Listed here are the change in volume per atom and density of states near the Fermi level of 9 point defects in crystals that contain copper. All values were obtained from PBEsol calculations run in the unnamed code.

| crystal | crystal structure | defect | change in volume (%) | DOS within 0.4 eV of the Fermi level (states/eV per atom) |
|---|---|---|---|---|
| CaCuO2 | P4/mmm | Ga-doped, cell of 32 atoms | 0.881 | 0.15 |
| NiCuS2 | P3m1 | Pt-doped, cell of 36 atoms | 1.088 | 0.50 |
| AlCuPt2 | P4/mmm | Si-doped, cell of 32 atoms | -0.214 | 0.21 |
| Cu3AuSn4 | P-3m1 | 6.25% Ge | -1.005 | 0.31 |
| CuAg2Pd3Sn2 | Pmm2 | 25% As | -1.251 | 0.41 |
| Cu5AgSn2 | Pmm2 | In-doped, cell of 32 atoms | 1.822 | 0.24 |
| MgCu2O3 | Pmmn | N-doped, cell of 48 atoms | -0.218 | 0.33 |
| BaCu3O4 | Cmmm | Al-doped, cell of 32 atoms | -0.327 | 0.31 |
| CuPd | CsCl type | 6.25% Pt | 1.150 | 1.00 |

The smallest change in volume per atom is obtained for CuAg2Pd3Sn2 with 25% As (-1.251 %) and the largest change in volume per atom for In-doped Cu5AgSn2 (1.822 %). The values of density of states near the Fermi level show no clear dependence on change in volume per atom here.